Using LDA as implemented in FLEUR MaX-R8.1, the maximum atomic spin moments were calculated for 9 crystals of space group Pmmm. The results are shown below. The crystal structures used here had been relaxed beforehand with PBEsol. The mean atomic mass is not a result of the calculations. It follows directly from the chemical formula.

| crystal | max. spin moment of an atom (μB) | mean atomic mass (u) |
|---|---|---|
| HfV3O8 | 0.91 | 38.28 |
| Fe2CoNi | 2.12 | 57.33 |
| FeCo3 | 2.31 | 58.16 |
| Fe2CoPd | 2.65 | 69.26 |
| FeCoPdRh | 2.78 | 81.03 |
| Fe2CoPt | 2.43 | 91.43 |
| CoCu2Pt | 1.63 | 95.28 |
| MnFe2Co5Pt4 | 2.68 | 103.47 |
| MnFe2Pd5Pt4 | 3.63 | 123.25 |

The maximum atomic spin moment ranges from 0.91 μB for HfV3O8 up to 3.63 μB for MnFe2Pd5Pt4. Crystals with a higher mean atomic mass mostly have a larger maximum atomic spin moment as well. A case that runs against it is CoCu2Pt, whose mean atomic mass of 95.28 u exceeds the 69.26 u of Fe2CoPd, while its maximum atomic spin moment of 1.63 μB is smaller than the value for Fe2CoPd, 2.65 μB. Going down the group, the maximum atomic spin moment does not change in one direction only: Fe2CoNi 2.12 μB, Fe2CoPd 2.65 μB, Fe2CoPt 2.43 μB. A mean maximum atomic spin moment of 3.02 μB is found for the 3 crystals that contain palladium, and one of 2.01 μB for the rest.